**Crystals that contain oxygen: volume per atom, effective hole mass, formation energy and density**

The table lists the volume per atom, effective hole mass, formation energy and density of 16 crystals that contain oxygen, calculated with rVV10 in VASP 6.6.1. Some of these crystals exist only on paper, and calculations like these cannot show whether all of them can be made.

```
crystal           volume per atom (Å³)  hole mass (mₑ)  formation energy (eV/atom)  density (g/cm³)
Si2CO6 (C2)                       10.4            2.94                     -2.2180            2.906
CrMo3O12 (Pm)                     12.6            1.78                     -1.9890            4.380
WMo3O12 (Pm)                      12.9            1.75                     -2.1439            5.357
MgSnO2 (P4mm)                     18.0            1.71                     -1.9374            4.035
MgGe3O4 (Amm2)                    15.2            1.69                     -1.5675            4.187
MgGeSn2O4 (Pm)                    17.5            1.17                     -1.6531            4.725
GeSnO2 (P4mm)                     16.8            1.13                     -1.3438            5.520
GePbO2 (P4/nmm)                   17.9            1.13                     -1.2040            7.228
MgSn3O4 (Amm2)                    18.4            0.98                     -1.7063            5.002
SnO (Pmn2_1)                      19.6            0.93                     -1.3879            5.707
CdSn3O4 (P4mm)                    18.6            0.92                     -1.2785            5.938
CdSnO2 (P4/nmm)                   17.1            0.86                     -1.1664            6.383
TiSnPb2O6 (P4mm)                  14.5            0.64                     -2.0387            7.763
BaSnO2 (Cmc2_1)                   20.1            0.58                     -2.0944            5.958
Pt4SeS3O4 (P3m1)                  15.1            0.57                     -0.4939            9.334
SrSnO2 (Cmc2_1)                   17.6            0.45                     -2.1702            5.612
```

In most cases, a crystal with a larger effective hole mass shows a lower density. GePbO2 runs against this tendency: its effective hole mass is larger than that of SrSnO2 (1.13 mₑ against 0.45 mₑ), yet its density is higher (7.228 g/cm³ against 5.612 g/cm³). Crystals that contain tin, 10 in this table, reach a mean effective hole mass of 0.94 mₑ, while the others average 1.64 mₑ.